# Crystals that contain silver: densities of states near the Fermi level

12 crystals that contain silver listed. Their densities of states near the Fermi level were calculated with LDA, run in GPAW 26.7.0. Note on geometry. Relaxed earlier with r2SCAN, a different method. Mean atomic mass was taken from the chemical formula. No calculation involved.

```
crystal      structure  mean atomic mass (u)  DOS within 0.2 eV of the Fermi level (states/eV per atom)
AgAuI2          I4/mcm                139.66                                                       0.68
CuAgI2          I4/mcm                106.30                                                       0.55
BaAg5           P6/mmm                112.78                                                       0.51
NiCu4AgBi2          Pm                104.84                                                       0.39
In4AgAu         P4/mmm                127.35                                                       0.38
In2Ag2Au          Aea2                128.47                                                       0.37
AgBi3As2Te2      P-4m2                142.48                                                       0.36
NiCu2Ag3Sn2        R3m                 93.35                                                       0.34
BeAg2PbS4        I-42m                 70.02                                                       0.33
Ag3SF2            Immm                 65.61                                                       0.30
Ag3As             Pmm2                 99.63                                                       0.30
GaCu2Ag         P4/mmm                 76.17                                                       0.27
```

Trend: higher mean atomic mass, higher density of states near the Fermi level. It holds for most rows, not all. AgBi3As2Te2 is an exception with respect to CuAgI2. Its mean atomic mass is higher (142.48 u against 106.30 u), but its density of states near the Fermi level is lower (0.36 states/eV per atom against 0.55 states/eV per atom). Largest value of density of states near the Fermi level is for AgAuI2 (0.68 states/eV per atom). Smallest is for GaCu2Ag (0.27 states/eV per atom). The 3 crystals that contain gold average 0.48 states/eV per atom in density of states near the Fermi level. The others average 0.37 states/eV per atom.